None of the numbers below were measured. The degree of spin polarisation near the Fermi level, volume per atom and maximum atomic spin moment of these 8 crystals that contain copper were calculated with PBEsol in VASP 6.6.1. The mean atomic mass is not a calculated result. It follows directly from each crystal's formula.

| crystal | structure | degree of spin polarisation (%) | mean atomic mass (u) | volume per atom (Å³) | max. spin moment of an atom (μB) |
|---|---|---|---|---|---|
| Co3Ni3Cu2 | Pmm2 | 68.0 | 60.00 | 10.62 | 1.64 |
| Co2Cu | C2/m | 64.1 | 60.47 | 10.68 | 1.56 |
| CoCu3 | Pmmm | 62.6 | 62.39 | 11.11 | 1.45 |
| Co5Cu | P-62m | 59.6 | 59.70 | 10.49 | 1.59 |
| CoCuPdSn | Pmm2 | 49.1 | 86.90 | 14.01 | 0.96 |
| MnNi2Cu2 | I4/mmm | 47.2 | 59.88 | 11.14 | 2.79 |
| K4CuAs2 | R-3m | 32.6 | 52.83 | 34.63 | 0.16 |
| CuRu3 | Cu3Au type | 10.0 | 91.69 | 13.03 | 0.42 |

Of all the crystals here, K4CuAs2 has the largest volume per atom (34.63 Å³) and Co5Cu the smallest (10.49 Å³). There is a clear tendency here for a higher degree of spin polarisation near the Fermi level to come with a smaller volume per atom.

The trend does not hold for Co2Cu and Co5Cu. With 64.1 % against 59.6 %, Co2Cu is the one whose degree of spin polarisation near the Fermi level is higher, but its volume per atom is larger (10.68 Å³ against 10.49 Å³). On average, the volume per atom is 11.38 Å³ for the 5 crystals that contain cobalt and 19.60 Å³ for the others.